This table covers 7 crystals of space group Pmna. For each, it gives the lattice parameter a and formation energy, calculated with PBE in VASP.

| crystal | a (Å) | formation energy (eV/atom) |
|---|---|---|
| SrGaSi | 4.507 | -0.41 |
| ZnPdO2 | 5.374 | -0.89 |
| MgPdO2 | 5.403 | -1.51 |
| HgPdO2 | 5.475 | -0.37 |
| CdPdO2 | 5.553 | -0.73 |
| Sr2ZrHfO6 | 5.846 | -3.36 |
| NiAu3Pb2 | 5.875 | 0.03 |

The formation energy ranges from -3.36 eV/atom for Sr2ZrHfO6 to 0.03 eV/atom for NiAu3Pb2. We find no clear link between lattice parameter a and formation energy in these crystals.

Compare Sr2ZrHfO6 and NiAu3Pb2. Their lattice parameters a, 5.846 Å and 5.875 Å, are almost equal. Their formation energies, -3.36 eV/atom and 0.03 eV/atom, are clearly different. Consider ZnPdO2 -0.89 eV/atom, CdPdO2 -0.73 eV/atom, HgPdO2 -0.37 eV/atom. Here one element is replaced by the next one down its group. Each step raises the formation energy.